# Films that contain oxygen, computed ionisation energy and band gap

This table covers 10 films that contain oxygen. The columns give ionisation energy and band gap, calculated with LDA in CP2K. The structures used here come from a relaxation with PBEsol. That step came first.

```
crystal          crystal structure    film  ionisation energy (eV)  band gap (eV)
MgSiO3(100)                   C2/m  18.5 Å                   8.197          4.397
TiGe2O6(001)                    C2  17.3 Å                   8.496          3.812
KTi2AlO6(110)                 Amm2   4.3 Å                   6.566          3.146
CdSO4(100)                  Pmn2_1   6.5 Å                   7.932          2.865
ScZnInO4(11-20)                R3m   8.5 Å                   5.725          1.825
TiSiN2O(010)                    Cc   8.7 Å                   5.438          1.724
LaSO(110)                     Cmce  10.7 Å                   3.586          1.647
NaSc2AgO4(010)                C2/m   4.8 Å                   4.172          1.501
Mg3ZnO4(11-20)                R-3m   7.5 Å                   4.912          1.192
SiGeO4(100)                 Pmn2_1   8.4 Å                   7.157          0.931
```

TiGe2O6(001) has the highest ionisation energy in the table, 8.496 eV. The lowest ionisation energy belongs to LaSO(110), with 3.586 eV. Where the ionisation energy is higher, the band gap is mostly larger too. SiGeO4(100) and TiSiN2O(010) break the trend. The ionisation energy is higher for SiGeO4(100) (7.157 eV) than for TiSiN2O(010) (5.438 eV). The band gap is smaller for SiGeO4(100) (0.931 eV) than for TiSiN2O(010) (1.724 eV).